Calculated densities of states near the Fermi level of crystals of space group R-3m that contain iridium

Calculations with HSE06 in the unnamed code gave densities of states near the Fermi level for 6 crystals of space group R-3m that contain iridium. The results are listed below. These calculations start from structures relaxed with another method, r2SCAN. The column for mean atomic mass is not a result of the calculations. It is taken from the formula.

| crystal | DOS within 0.2 eV of the Fermi level (states/eV per atom) | mean atomic mass (u) |
|---|---|---|
| PtIr | 0.99 | 193.7 |
| RhIr | 0.82 | 147.6 |
| IrRu | 0.72 | 146.6 |
| NiIr | 0.80 | 125.5 |
| Hf2Al3Ir | 0.42 | 105.0 |
| Al4CoIr2 | 0.42 | 78.8 |

Where the density of states near the Fermi level is higher, the mean atomic mass is mostly higher too. Compare NiIr and IrRu. For NiIr, the density of states near the Fermi level is 0.80 states/eV per atom, for IrRu it is 0.72 states/eV per atom. So the density of states near the Fermi level of NiIr is higher. But the mean atomic mass of NiIr, 125.5 u, is lower than that of IrRu, 146.6 u.